The table below lists the mean nearest-neighbour distance, Fermi velocity and density of states near the Fermi level of 11 crystals that contain gold, as they were calculated with PBE+D3(BJ) in CP2K.

| crystal | mean nearest-neighbour distance (Å) | mean Fermi velocity (×10⁵ m/s) | DOS within 0.2 eV of the Fermi level (states/eV per atom) |
|---|---|---|---|
| InAuO2 (P4mm) | 2.22 | 2.25 | 0.64 |
| TlAuO2 (R-3m) | 2.41 | 3.30 | 0.34 |
| InAuSb2 (R3m) | 2.73 | 6.02 | 0.63 |
| InAuSb2 (P3m1) | 2.72 | 6.38 | 0.53 |
| AgAu2Ge (P-6m2) | 2.70 | 8.19 | 0.45 |
| AgAu2Sn (F-43m) | 2.91 | 9.34 | 0.27 |
| AgAu2Bi (F-43m) | 2.97 | 10.06 | 0.39 |
| CuAu (P4/mmm) | 2.69 | 10.53 | 0.31 |
| CuAu2 (P-3m1) | 2.66 | 11.27 | 0.29 |
| InAgAu2 (F-43m) | 2.87 | 13.19 | 0.27 |
| ZnAu (CsCl type) | 2.72 | 14.48 | 0.24 |

In most cases, a crystal with a higher density of states near the Fermi level than another had a lower Fermi velocity. An exception was found in InAuSb2 (P3m1) and TlAuO2. Although the density of states near the Fermi level was higher for InAuSb2 (P3m1) (0.53 states/eV per atom) than for TlAuO2 (0.34 states/eV per atom), the Fermi velocity of InAuSb2 (P3m1) was higher: 6.38 ×10⁵ m/s against 3.30 ×10⁵ m/s. CuAu and AgAu2Sn also ran against the tendency. CuAu had the higher density of states near the Fermi level, 0.31 states/eV per atom against 0.27 states/eV per atom, but its Fermi velocity was higher, 10.53 ×10⁵ m/s compared with 9.34 ×10⁵ m/s. Splitting the table into the 4 crystals that contain indium and the rest gave mean values of the density of states near the Fermi level of 0.52 states/eV per atom and 0.33 states/eV per atom, respectively.